**Crystals of four elements, calculated mean nearest-neighbour distance, lattice thermal conductivity at 300 K, elastic constant C12 and minimum optical phonon frequency**

For 9 crystals of four elements, we calculated the mean nearest-neighbour distance, lattice thermal conductivity at 300 K, elastic constant C12 and minimum optical phonon frequency with PBEsol, using the unnamed plane-wave code. The results are collected in the table below.

```
crystal              mean nearest-neighbour distance (Å)  lattice thermal conductivity at 300 K (W/(m K))  C12 (GPa)  min. optical phonon at Γ (cm⁻¹)
AlGa2In2Sb5 (I-4m2)                                2.696                                             10.8      21.16                               35
Al3Ga2InSb6 (P3m1)                                 2.674                                             13.2      35.28                               26
Cu2HgGeTe4 (I-42m)                                 2.587                                              3.3      45.18                               36
AlIn5As3P3 (P3m1)                                  2.535                                             19.3      43.05                               31
Al2GaIn2As5 (R3m)                                  2.486                                             15.3      40.70                               34
GaCuHg2Se4 (I-4)                                   2.456                                              1.6      52.59                               30
Mg2Zn2TeS3 (P3m1)                                  2.419                                              4.9      44.14                               35
CuGeAsSe (R3m)                                     2.362                                             14.1      61.48                               52
Mg3ZnSi2O8 (R-3m)                                  1.783                                             13.4     121.55                              137
```

Of all entries, Mg3ZnSi2O8 has the highest elastic constant C12 (121.55 GPa), while AlGa2In2Sb5 has the lowest (21.16 GPa). As a rule, the elastic constant C12 tends to be lower where the mean nearest-neighbour distance is larger.

An example that does not fit is Cu2HgGeTe4, whose mean nearest-neighbour distance (2.587 Å) is larger than that of Al2GaIn2As5 (2.486 Å), although its elastic constant C12 (45.18 GPa) is higher than that of Al2GaIn2As5 (40.70 GPa). Splitting the table helps here: 4 crystals contain indium, with a mean elastic constant C12 of 35.05 GPa, while the other crystals average 64.99 GPa.